# Isotopically pure lattice thermal conductivity at 300 K, Young's modulus, entropy at 298 K and volume per atom of crystals of three elements

This table covers 6 crystals of three elements. Their isotopically pure lattice thermal conductivity at 300 K, Young's modulus, entropy at 298 K and volume per atom were calculated with PBEsol using VASP.

| crystal | structure | lattice thermal conductivity at 300 K, single isotopes (W/(m K)) | Young's modulus (GPa) | entropy at 298 K (J/(K·mol of atoms)) | volume per atom (Å³) |
|---|---|---|---|---|---|
| In3AsP2 | I-4m2 | 32.2 | 78.4 | 35 | 26.31 |
| In4AsP3 | P-4m2 | 32.7 | 79.8 | 34 | 26.08 |
| RbTlO2 | R-3m | 4.1 | 80.0 | 31 | 16.65 |
| Be4TeSe3 | P-43m | 88.1 | 121.1 | 23 | 18.18 |
| ZrCoBi | half-Heusler | 17.7 | 177.6 | 33 | 19.29 |
| AlBO3 | R-3c | 42.5 | 352.1 | 9 | 7.94 |

- In this set the Young's modulus is highest for AlBO3 (352.1 GPa) and lowest for In3AsP2 (78.4 GPa).
- In most cases, a crystal whose Young's modulus is higher has a lower entropy at 298 K.
- Against the trend, ZrCoBi combines a higher Young's modulus than RbTlO2 (177.6 GPa versus 80.0 GPa) with a higher entropy at 298 K (33 J/(K·mol of atoms) versus 31 J/(K·mol of atoms)).